Below, volume per atom and density for 14 elemental crystals. All of it was calculated in VASP 6.6.1 at the r2SCAN+D3(BJ) level.

| crystal | volume per atom (Å³) | density (g/cm³) |
|---|---|---|
| I (Fmmm) | 39.7 | 5.30 |
| Y (diamond) | 39.2 | 3.76 |
| Bi (R-3m) | 35.5 | 9.77 |
| Te (P3_121) | 34.3 | 6.17 |
| Lu (bcc) | 29.0 | 10.01 |
| Sn (I4/mmm) | 26.8 | 7.35 |
| Sb (hcp) | 26.2 | 7.71 |
| As (Cmce) | 23.4 | 5.32 |
| W (fcc) | 16.1 | 18.98 |
| W (bcc) | 15.8 | 19.28 |
| Mo (bcc) | 15.5 | 10.29 |
| Os (fcc) | 14.0 | 22.59 |
| Ru (hcp) | 13.4 | 12.52 |
| Cu (fcc) | 11.3 | 9.37 |

Crystals with a larger volume per atom tend to have a lower density, though not in every case. Compare Bi and As. The volume per atom of Bi is larger (35.5 Å³ against 23.4 Å³), but its density is higher (9.77 g/cm³ against 5.32 g/cm³). Take the ratio that defines density, mean atomic mass over volume per atom. Bi has the larger volume, but its mean atomic mass is 209.0 u, against 74.9 u for As. That is why Bi comes out as the denser crystal. The same thing happens with W (fcc) and Cu. W (fcc) has the larger volume per atom of the two, 16.1 Å³ compared with 11.3 Å³, and still its density of 18.98 g/cm³ is higher than that of Cu, which is 9.37 g/cm³. Why is W (fcc) denser than Cu when its atoms take up more room? Density is mean atomic mass over volume per atom. The mean atomic mass of W (fcc) is 183.8 u, against 63.5 u for Cu, and that more than makes up for the larger volume. Same volume per atom roughly, 15.8 Å³ for W (bcc) and 15.5 Å³ for Mo, but a clear gap in density, 19.28 g/cm³ against 10.29 g/cm³. I has the largest volume per atom in the table, 39.7 Å³, while Cu has the smallest, 11.3 Å³.